Here we look at 12 point defects in crystals that contain titanium. For each of them the table gives the distance to the site's neighbours and density of states near the Fermi level, calculated with r2SCAN in VASP.

```
crystal      crystal structure                      defect  mean distance to neighbours (Å)  DOS within 0.4 eV of the Fermi level (states/eV per atom)
Ti                         fcc  Mn-doped, cell of 27 atoms                            2.911                                                       1.51
Ti2SiGe                   C2/m                      25% In                            2.869                                                       0.59
Ti4AlAsC2                P-6m2  Ga-doped, cell of 32 atoms                            2.998                                                       0.47
TiS2                         –               25% Ta, sheet                            2.449                                                       0.41
Zr2Ti3N5                I4/mmm                       20% C                            2.245                                                       0.38
HfTi6N7                 I4/mmm                     7.14% S                            2.507                                                       0.37
Ti3Al2W3C4               P-3m1                    16.7% Fe                            2.908                                                       0.34
Hf3TiN4                   Pmmm  Zr-doped, cell of 32 atoms                            2.268                                                       0.33
ZrTi2CN2                  P3m1                     12.5% B                            2.192                                                       0.30
Ti3Nb3Al2C4               P3m1                    16.7% Sc                            2.205                                                       0.30
ThTiB4                    Cmmm                     12.5% C                            1.835                                                       0.24
TiC                  rock salt   O-doped, cell of 32 atoms                            2.205                                                       0.17
```

The density of states near the Fermi level ranges from 0.17 states/eV per atom for O-doped TiC to 1.51 states/eV per atom for Mn-doped Ti. If we compare the density of states near the Fermi level with the distance to the site's neighbours, we see a general tendency for a higher density of states near the Fermi level to come with a larger distance to the site's neighbours. The tendency is not without exceptions. Compare TiS2 with 25% Ta with Ti3Al2W3C4 with 16.7% Fe: the density of states near the Fermi level of TiS2 with 25% Ta, 0.41 states/eV per atom, is higher than the 0.34 states/eV per atom of Ti3Al2W3C4 with 16.7% Fe, and yet the distance to the site's neighbours of TiS2 with 25% Ta, 2.449 Å, is smaller than that of Ti3Al2W3C4 with 16.7% Fe, 2.908 Å.